Calculations with PBE+D3(BJ) in VASP supply the volume per atom and density of 20 crystals that contain nitrogen, and the table collects the results.

```
crystal      structure  volume per atom (Å³)  density (g/cm³)
MoN             P6_3mc                 9.912             9.21
AlB7N8            Fmm2                 9.425             2.36
AlGa2B3N6         Amm2                11.586             3.38
Ta2PBrN2            Pc                18.445             7.51
Sn3N4           P6_3/m                16.864             5.80
Sr2N              R-3m                28.628             3.66
SiPbN2             R3m                15.034             7.27
B2AsN             Cmm2                13.724             3.34
AlB6SbN6          Fmm2                11.383             3.10
Al2B2SbAsN2       Pmm2                16.369             3.81
Al2GaPN4          Pmm2                12.484             3.50
ZnHgNCl           P3m1                21.154             6.19
B4SbN3            Pmm2                13.465             3.19
ZnCdNCl           P3m1                19.941             4.73
LiAlNCl            R3m                11.925             2.90
InB7N8            Cmm2                 9.832             3.19
AlB3As2N2         Imm2                14.922             3.30
AlB3N4            C2/m                 9.719             2.47
AgAsNF             R3m                13.492             6.64
AlH4NF4         I4/mcm                 8.336             2.41
```

A general trend links the two properties, in that a larger volume per atom usually comes with a higher density. Sr2N and MoN run against this tendency. Sr2N has the larger volume per atom (28.628 Å³ against 9.912 Å³), while its density of 3.66 g/cm³ is lower than the 9.21 g/cm³ of MoN. Density follows directly from two quantities: the mean atomic mass and the volume per atom. Dividing the first, in u, by the second, in Å³, and multiplying by 1.6605 yields the density in g/cm³. A mean density of 3.03 g/cm³ is found for the 9 crystals that contain aluminium, against 5.52 g/cm³ for all the rest.